Calculations with SCAN in VASP supplied the net spin moment per atom and degree of spin polarisation near the Fermi level for the 12 crystals that contain manganese listed here. All structures entered the calculations already relaxed, the relaxation having been done with PBE. Mean atomic masses follow from the chemical formulas and are therefore not computed quantities.

```
crystal     structure  net moment per atom (μB)  degree of spin polarisation (%)  mean atomic mass (u)
MnFe2Pd3       P4/mmm                       1.9                            59.48                 80.98
Mn2CoAuSb2        R3m                       1.4                            54.96                101.55
Mn2BiSbO6          Cm                       0.8                           100.00                 53.66
Mn3Fe5          Im-3m                       1.9                            40.29                 55.50
MnFe4          I4/mmm                       2.8                            49.98                 55.66
MnCrTl2Cl6     P4/mmm                       0.9                           100.00                 72.84
YbMnCrBi2        P3m1                       0.1                            51.00                139.59
MnSi            P2_13                       1.0                            33.21                 41.51
MnFe3CoPd3       Pmm2                       2.0                            53.14                 75.08
MnFeSb2O6          R3                       0.8                            32.12                 45.03
NaMn2HO5           Cm                       0.7                            48.53                 23.76
SrMnPb2        I4/mmm                       1.0                            15.82                139.24
```

Although their mean atomic masses are almost equal (139.59 u for YbMnCrBi2, 139.24 u for SrMnPb2), the two differ markedly in degree of spin polarisation near the Fermi level, at 51.00 % and 15.82 %. Within this set, mean atomic mass and degree of spin polarisation near the Fermi level vary without an evident link.